Calculated substitution energy and density of states near the Fermi level of gallium-doped crystals

I calculated substitution energy and density of states near the Fermi level for 12 gallium-doped crystals with PBEsol, using Quantum ESPRESSO 7.5. The results are collected in the table below.

```
crystal   crystal structure                                                             defect  substitution energy (eV)  DOS within 0.4 eV of the Fermi level (states/eV per atom)
Si3GeC2                Pmm2                                         Ga-doped, cell of 24 atoms                    -0.307                                                       0.11
TiTaAl4                Amm2                                         Ga-doped, cell of 36 atoms                    -0.054                                                       0.43
LaHg                 P4/mmm  Ga-doped, +3% biaxial strain in the (001) plane, cell of 32 atoms                     0.026                                                       1.10
Al2Cu                  Immm                                         Ga-doped, cell of 27 atoms                     0.058                                                       0.34
Ta2Al5Ag             P4/mmm                                         Ga-doped, cell of 32 atoms                     0.063                                                       0.51
Al4CuIr                I422                                         Ga-doped, cell of 24 atoms                     0.277                                                       0.41
Mg4InSb                R-3m                                         Ga-doped, cell of 24 atoms                     0.441                                                       0.25
YAgGe                 P-62m                                         Ga-doped, cell of 27 atoms                     0.699                                                       0.25
NbSi2                I4/mmm                                         Ga-doped, cell of 27 atoms                     0.984                                                       0.38
WN                 wurtzite                                         Ga-doped, cell of 36 atoms                     1.295                                                       0.59
TaSi5C6                P3m1                                         Ga-doped, cell of 48 atoms                     1.748                                                       0.18
MnCoB4                 Pmm2                                         Ga-doped, cell of 24 atoms                     3.275                                                       0.38
```

I find the highest density of states near the Fermi level for Ga-doped LaHg (1.10 states/eV per atom) and the lowest for Ga-doped Si3GeC2 (0.11 states/eV per atom). In this table, knowing the density of states near the Fermi level of a crystal tells me little about its substitution energy. Among the entries, 3 crystals contain silicon. Their mean density of states near the Fermi level comes to 0.22 states/eV per atom, while the remaining crystals give 0.47 states/eV per atom. The pure elements serve as the source and sink of exchanged atoms, and the defects are neutral.